Shear modulus and longitudinal speed of sound across crystals of space group Cm

Using tblite with GFN1-xTB, we obtained the shear modulus and longitudinal speed of sound of 11 crystals of space group Cm, listed in the table below.

```
crystal	shear modulus (GPa)	longitudinal speed of sound (km/s)
AlB3PN3	69.9	9.59
Al5InP6	33.3	6.48
Al2Ga2InP5	36.3	5.92
Si3Ge3SnC	40.7	5.78
Si5Ge2Sn2C	36.0	5.70
Al5InAs2P4	30.1	5.68
SiGe3	37.0	5.33
Al4Ga2As5P	30.7	5.09
Al3Ga5As4P4	32.2	5.07
Si3Ge5Sn4	25.6	4.57
AlGa6Sb2As5	26.6	4.27
```

The shear modulus and the longitudinal speed of sound tend to move together. Where the shear modulus is higher, the longitudinal speed of sound is mostly higher too. An exception appears between SiGe3 (shear modulus 37.0 GPa, longitudinal speed of sound 5.33 km/s) and Al5InP6 (shear modulus 33.3 GPa, longitudinal speed of sound 6.48 km/s). The shear modulus is higher for SiGe3, but its longitudinal speed of sound is lower. Likewise, Al3Ga5As4P4 has a higher shear modulus than Al5InAs2P4 (32.2 GPa against 30.1 GPa), and still its longitudinal speed of sound is lower: 5.07 km/s for Al3Ga5As4P4, 5.68 km/s for Al5InAs2P4. Of all entries, AlB3PN3 has the highest shear modulus, 69.9 GPa, and Si3Ge5Sn4 the lowest, 25.6 GPa. Calculations of this kind do not show whether all of these crystals can be made. Some exist only on paper.